Computed minimum direct gap and formation energy, crystals that contain lanthanum

We calculate the minimum direct gap and formation energy of 14 crystals that contain lanthanum with r2SCAN, using VASP, and collect the results in the table below. The formula gives the mean atomic mass, so no calculation enters it.

| crystal | structure | minimum direct gap (eV) | formation energy (eV/atom) | mean atomic mass (u) |
|---|---|---|---|---|
| LaLuO3 | Pnma | 4.7 | -3.84 | 72.38 |
| LaY3O6 | P3m1 | 4.8 | -3.83 | 50.16 |
| NaLaHf2O6 | Amm2 | 4.5 | -3.60 | 61.49 |
| LaLuTa2O8 | P2 | 4.7 | -3.57 | 66.98 |
| La2LuAlO6 | P4/mmm | 1.6 | -3.50 | 57.58 |
| NaLaTi2O6 | Fm-3m | 2.2 | -3.34 | 35.36 |
| LaCl3 | P6_3/m | 4.5 | -2.78 | 61.31 |
| LaYCl6 | P-6 | 4.5 | -2.68 | 55.06 |
| La2Se2S | P-3m1 | 2.2 | -2.27 | 93.56 |
| LaTaPb2O6 | P4/mmm | 0.3 | -2.17 | 83.03 |
| LaGeNO2 | I2_12_12_1 | 0.4 | -2.06 | 51.51 |
| LaScCu2Te2O2 | P4mm | 1.2 | -1.94 | 74.77 |
| LaSn2BiO6 | R-3 | 1.7 | -1.74 | 68.13 |
| Li3LaBiP | P3m1 | 1.2 | -0.97 | 66.61 |

The table shows a tendency for minimum direct gap to fall where formation energy rises. One departure is seen for LaYCl6, whose formation energy of -2.68 eV/atom is higher than the -3.50 eV/atom of La2LuAlO6, while its minimum direct gap of 4.5 eV is larger than the 1.6 eV of La2LuAlO6. For minimum direct gap, the values run between 0.3 eV for LaTaPb2O6 and 4.8 eV for LaY3O6.